The table lists surface energy, mean nearest-neighbour distance, work function and density of states near the Fermi level for 13 films with (111) faces, calculated with PBEsol in the unnamed code.

| crystal | crystal structure | film | surface energy (J/m²) | mean nearest-neighbour distance (Å) | work function (eV) | DOS within 0.2 eV of the Fermi level (states/eV per atom) |
|---|---|---|---|---|---|---|
| W(111) | bcc | 22.8 Å | 3.791 | 2.664 | 4.3 | 0.44 |
| Mo(111) | bcc | 9.9 Å | 3.355 | 2.564 | 4.1 | 0.74 |
| V(111) | bcc | 12.0 Å | 3.004 | 2.418 | 3.9 | 1.62 |
| Co(111) | Fd-3m | 13.2 Å | 2.796 | 2.359 | 5.1 | 1.16 |
| VIr3(111) | Cu3Au type | 4.4 Å | 2.773 | 2.491 | 5.1 | 1.26 |
| MnBe3(111) | Cu3Au type | 9.3 Å | 2.738 | 2.196 | 5.3 | 0.45 |
| HfRh3(111) | Cu3Au type | 11.2 Å | 2.449 | 2.701 | 4.7 | 1.04 |
| NbCd3(111) | Cu3Au type | 7.3 Å | 1.544 | 2.944 | 4.2 | 1.25 |
| NiSi2(111) | fluorite | 15.6 Å | 1.220 | 2.315 | 4.6 | 0.32 |
| Al2Au(111) | antifluorite | 13.9 Å | 1.204 | 2.576 | 4.3 | 0.43 |
| TiGa3(111) | Cu3Au type | 4.5 Å | 1.063 | 2.670 | 4.4 | 0.85 |
| ThTl3(111) | Cu3Au type | 8.2 Å | 0.860 | 3.248 | 3.8 | 0.90 |
| AuSn2(111) | fluorite | 3.9 Å | 0.453 | 2.865 | 4.2 | 0.57 |

The density of states near the Fermi level and the surface energy show no clear relation in this table. Of all entries, V(111) has the highest density of states near the Fermi level, at 1.62 states/eV per atom, and NiSi2(111) the lowest, at 0.32 states/eV per atom.